Crystals that contain aluminium compared by bulk modulus, transverse speed of sound, minimum optical phonon frequency and longitudinal speed of sound

The 13 crystals that contain aluminium in this table are compared by bulk modulus, transverse speed of sound, minimum optical phonon frequency and longitudinal speed of sound. The calculations used PBEsol and were run in VASP.

| crystal | structure | bulk modulus (GPa) | transverse speed of sound (km/s) | min. optical phonon at Γ (cm⁻¹) | longitudinal speed of sound (km/s) |
|---|---|---|---|---|---|
| Al2CO | P-4m2 | 156 | 5.5 | 299 | 9.544 |
| TiAl2Cu | P4/mmm | 125 | 4.1 | 163 | 6.968 |
| Al2AsP | Cm | 79 | 3.7 | 75 | 6.663 |
| Al3GaInP5 | R3m | 82 | 3.6 | 48 | 6.531 |
| Al2GaInO6 | Cm | 161 | 3.6 | 100 | 7.000 |
| Al4As2PN | Cm | 86 | 3.5 | 72 | 6.444 |
| Al4As3P | Cm | 76 | 3.4 | 70 | 6.151 |
| Ti2AlCu | Pmmm | 128 | 3.3 | 158 | 6.217 |
| AlSbN2 | R-3m | 180 | 3.2 | -106 | 6.494 |
| LaAl4 | I4/mmm | 75 | 2.8 | 117 | 5.388 |
| Al3InSb2As2 | Amm2 | 58 | 2.6 | 35 | 4.674 |
| GaAlSb2 | P2/m | 50 | 2.3 | 35 | 4.201 |
| AlIn3Sb2P2 | Amm2 | 56 | 2.3 | 33 | 4.275 |

Sorted by transverse speed of sound, the crystals fall roughly into the same order by minimum optical phonon frequency. A higher transverse speed of sound usually comes with a higher minimum optical phonon frequency. The tendency does not hold for Al3GaInP5 and LaAl4. The transverse speed of sound of Al3GaInP5, 3.6 km/s, is higher than that of LaAl4, 2.8 km/s, but its minimum optical phonon frequency, 48 cm⁻¹, is lower than the 117 cm⁻¹ of LaAl4. The 4 crystals that contain antimony have a mean minimum optical phonon frequency of -1 cm⁻¹. For the others the mean is 122 cm⁻¹.

Frequencies listed as negative are imaginary. Their presence means that the structure, as given, is not stable.